## Crystals that contain rhodium: minimum direct gaps

What follows is a table of minimum direct gaps for 7 crystals that contain rhodium, computed with HSE06@PBE in GPAW. All calculations start from structures already relaxed with r2SCAN. Mean atomic masses are taken from the formulas rather than calculated.

```
crystal,mean atomic mass (u),minimum direct gap (eV)
NaRhO2 (R-3m),39.47,3.219
TaRhO4 (I4_1md),57.98,2.662
LiRhO2 (R-3m),35.46,3.257
NbRhO4 (I4_1md),43.30,2.570
ZnRh2O4 (spinel),47.89,2.650
MgRh2O4 (spinel),42.02,2.903
CdRh2O4 (spinel),54.60,2.463
```

The largest minimum direct gap in the table belongs to LiRhO2 at 3.257 eV, and the smallest to CdRh2O4 at 2.463 eV. Crystals with a higher mean atomic mass mostly have a smaller minimum direct gap, though not in every case. Not every crystal follows the trend. For TaRhO4 the mean atomic mass is 57.98 u, higher than the 43.30 u of NbRhO4, and still its minimum direct gap (2.662 eV) is larger than that of NbRhO4 (2.570 eV).